# Table of elastic constant C12 and volume per atom for crystals of the CsCl type

For 12 crystals of the CsCl type, the elastic constant C12 and volume per atom were calculated with PET-OMat-S in UPET. The results follow.

```
crystal  C12 (GPa)  volume per atom (Å³)
AlCo           134                 11.59
CoPt           232                 13.56
ZnIr           169                 13.97
CuAg           113                 14.81
MnPd           122                 15.21
LiAg            38                 16.10
MgPd            98                 16.17
InCu            74                 17.63
GaAg            65                 17.83
InPt           122                 18.28
CaPd            51                 22.19
MgSc            42                 23.27
```

Where the elastic constant C12 is higher, the volume per atom is mostly smaller. An exception is InPt. With a higher elastic constant C12 than LiAg (122 GPa and 38 GPa), it has the larger volume per atom (18.28 Å³ and 16.10 Å³). The largest volume per atom in the table belongs to MgSc (23.27 Å³), the smallest to AlCo (11.59 Å³).